### Calculated band gap and volume per atom of crystals of space group Cm that contain oxygen

Below are calculated band gap and volume per atom for 7 crystals of space group Cm that contain oxygen. The method throughout is LDA, and the code is SIESTA 5.4.2. We list the mean atomic mass for reference only, since it comes from the formula and not from the calculations.

| crystal | mean atomic mass (u) | band gap (eV) | volume per atom (Å³) |
|---|---|---|---|
| Hf2WMoO10 | 56.91 | 0.000 | 13.061 |
| HfCu2SnO4 | 61.04 | 0.000 | 12.969 |
| Mg3HgO4 | 42.19 | 0.661 | 12.856 |
| Mg3CdO4 | 31.17 | 1.381 | 12.007 |
| MgZn3O4 | 35.56 | 1.546 | 11.439 |
| Mg3ZnO4 | 25.29 | 2.259 | 10.907 |
| TaWO3 | 82.56 | 0.000 | 10.732 |

On the whole, the mean atomic mass goes down as the band gap goes up. Expect some exceptions. For MgZn3O4 and Mg3CdO4 the rule breaks down. The band gap is 1.546 eV for MgZn3O4 and 1.381 eV for Mg3CdO4, while the mean atomic mass is 35.56 u for MgZn3O4 and 31.17 u for Mg3CdO4, so the mean atomic mass of MgZn3O4 is higher. Look at Mg3ZnO4 2.259 eV, Mg3CdO4 1.381 eV, Mg3HgO4 0.661 eV. One element is swapped for the next one down its group each time, and the band gap decreases at every step. Split the table in two: the 4 crystals that contain magnesium average 1.462 eV in band gap, and the rest average 0.000 eV. Band gaps calculated with LDA are usually smaller than measured ones.